### Crystals of space group Cmc2_1: density and volume per atom

Below are 19 crystals of space group Cmc2_1 with their density and volume per atom. Each value was computed in UPET at the PET-OMat-S level.

```
crystal,density (g/cm³),volume per atom (Å³)
LiSi2N3,2.9,9.9
NaSi2N3,3.1,10.8
LiGe2N3,4.7,11.4
GaCuO2,5.7,12.0
Al2InN3,4.8,12.2
TaVO4,6.5,12.5
NaGe2N3,4.6,12.6
ScTaO4,6.1,13.0
Al2O3,2.5,13.5
CoAs,8.0,13.9
Ge2N2O,4.4,14.3
NiS,4.8,15.8
PdAs,8.5,17.7
Si2As2O,3.5,20.9
Li2La2Si2Ge,4.7,21.3
MgZn2Te3,4.8,31.2
MgCd2Te3,4.9,35.7
CsKTe3,4.2,44.1
Cs2Te3,4.5,48.3
```

Plotted against the density, the volume per atom shows no clear pattern. The mean atomic mass in u, divided by the volume per atom in Å³, gives density. The factor 1.6605 turns this into g/cm³. Mean density: 6.7 g/cm³ for the 3 crystals that contain arsenic, 4.6 g/cm³ for the others. The density is highest for PdAs and lowest for Al2O3. The two values are 8.5 g/cm³ and 2.5 g/cm³.